## Table of calculated mean nearest-neighbour distance, Debye temperature, longitudinal speed of sound and Young's modulus for crystals that contain vanadium

This section reports calculated mean nearest-neighbour distance, Debye temperature, longitudinal speed of sound and Young's modulus for 6 crystals that contain vanadium. All values were obtained with PBEsol as implemented in VASP.

```
crystal       structure  mean nearest-neighbour distance (Å)  elastic Debye temperature (K)  longitudinal speed of sound (km/s)  Young's modulus (GPa)
HfV2C3            P-3m1                                 2.12                         745.51                                8.04                    508
Nb3V3CoRh            R3                                 2.48                         455.07                                6.36                    248
VOsSb      half-Heusler                                 2.61                         283.12                                4.92                    149
VAu3             P4/mmm                                 2.76                         217.60                                3.70                    122
V3S2                R32                                 2.26                         403.18                                6.57                    119
ZrV3              Fm-3m                                 2.69                         267.44                                5.30                     73
```

Across the table, the Debye temperature tends to decrease as the mean nearest-neighbour distance increases, though not in every case. One departure from the trend concerns Nb3V3CoRh and V3S2. With a mean nearest-neighbour distance of 2.48 Å, Nb3V3CoRh lies above V3S2 at 2.26 Å, but its Debye temperature, 455.07 K, is higher than that of V3S2, 403.18 K. Of the crystals in the table, VAu3 has the largest mean nearest-neighbour distance at 2.76 Å, and HfV2C3 the smallest at 2.12 Å.